**Ionisation energy, mean nearest-neighbour distance and minimum direct gap for a set of films with (010) faces**

This section collects ionisation energy, mean nearest-neighbour distance and minimum direct gap for 8 films with (010) faces. The values are results of PBEsol calculations carried out with the unnamed plane-wave code.

```
crystal             crystal structure    film  ionisation energy (eV)  mean nearest-neighbour distance (Å)  minimum direct gap (eV)
NbVO5(010)                         Cm   5.5 Å                    6.54                                1.738                      1.9
Ta2O5(010)                       Pmmn   6.5 Å                    5.65                                1.924                      3.0
ZrGeO4(010)                      Cmmm  16.7 Å                    7.16                                1.936                      1.0
Li3AlGa2Se3S3(010)                 Cm  16.5 Å                    5.41                                2.411                      1.2
In5Sb2AsP2(010)                    Cm   6.5 Å                    4.90                                2.609                      0.5
Mg2Zn3Te5(010)                    R3m   8.7 Å                    5.52                                2.629                      2.2
Ge4Sn2Te3Se3(010)                  Cm   6.3 Å                    4.75                                2.639                      0.8
Pb2Bi2Te5(010)                     Cm   9.5 Å                    4.79                                3.022                      0.3
```

When the crystals are compared pairwise, the one with the larger mean nearest-neighbour distance mostly has the lower ionisation energy. An exception is found in ZrGeO4(010) and NbVO5(010). The mean nearest-neighbour distance is 1.936 Å for ZrGeO4(010) and 1.738 Å for NbVO5(010), so ZrGeO4(010) has the larger mean nearest-neighbour distance, while its ionisation energy, 7.16 eV, is higher than that of NbVO5(010), 6.54 eV.